**Formation energy and lattice parameter a of crystals of space group P4/nmm that contain arsenic**

The formation energy and lattice parameter a of 9 crystals of space group P4/nmm that contain arsenic fill the table below. None of these numbers is measured. UPET 0.3.1 computes them all with PET-OMat-S.

| crystal | formation energy (eV/atom) | a (Å) |
|---|---|---|
| MnAuAs | 0.035 | 3.78 |
| MnCuAs | −0.021 | 3.67 |
| TaSiAs | −0.502 | 3.52 |
| SrPt2As2 | −0.765 | 4.55 |
| MnAgAs | 0.099 | 3.85 |
| MnFeAs | −0.172 | 3.76 |
| Cu2As | 0.019 | 3.80 |
| Fe2As | −0.070 | 3.73 |
| NaFeAs | −0.274 | 3.95 |

This set of crystals reveals no clear connection between the formation energy and the lattice parameter a. Moving one element down its group does not shift the lattice parameter a in a single direction: MnCuAs 3.67 Å, MnAgAs 3.85 Å, MnAuAs 3.78 Å. Between TaSiAs, at 3.52 Å, and SrPt2As2, at 4.55 Å, lie the lattice parameters a of all the other crystals.